### Nitrogen-doped crystals: change in volume per atom and distance to the site's neighbours

For 11 nitrogen-doped crystals, the change in volume per atom and distance to the site's neighbours given here were computed with LDA, using CP2K 2026.2.

```
crystal     crystal structure                     defect  change in volume (%)  mean distance to neighbours (Å)
ZnSnP2                  I-42d  N-doped, cell of 32 atoms                  -3.1                           2.1049
ScB2                   P6/mmm  N-doped, cell of 24 atoms                  -2.1                           1.7750
TiMoTe2S2               P-6m2  N-doped, cell of 24 atoms                  -2.1                           2.0202
MoS2                 P6_3/mmc  N-doped, cell of 24 atoms                  -1.4                           1.9875
AlIn3As2P2               Pmm2  N-doped, cell of 32 atoms                  -2.9                           2.2061
Mo2TeSeS2                P3m1  N-doped, cell of 36 atoms                  -1.0                           1.9774
CdHg2Te2Se               P3m1  N-doped, cell of 24 atoms                  -5.1                           2.1809
Si7C                    P-43m  N-doped, cell of 32 atoms                  -1.9                           1.7684
Sc2C                CdI2 type  N-doped, cell of 27 atoms                  -1.3                           2.2085
Si7Ge                      Pm  N-doped, cell of 32 atoms                  -4.5                           1.9639
Mo2Se3S                  P3m1  N-doped, cell of 24 atoms                  -1.2                           1.9877
```

No consistent pattern links the change in volume per atom to the distance to the site's neighbours among these crystals. The change in volume per atom ranges from -5.1 % for N-doped CdHg2Te2Se to -1.0 % for N-doped Mo2TeSeS2.